### Results for crystals of space group P6_3/mcm: lattice parameter c and Young's modulus

Listed are 6 crystals of space group P6_3/mcm with their lattice parameter c and Young's modulus, as calculated in the unnamed plane-wave code with r2SCAN.

```
crystal  c (Å)  Young's modulus (GPa)
Zr5Sn3    5.80                    152
Lu5Sn3    6.36                    126
Th5Sn3    6.48                     97
Ba3O      6.91                     16
Ba3N      7.03                     13
Ba3P      8.10                     12
```

The highest Young's modulus was found for Zr5Sn3, at 152 GPa. The lowest Young's modulus was that of Ba3P, at 12 GPa. Sorted by lattice parameter c, the crystals stood in exactly the reverse order to that by Young's modulus, without exception.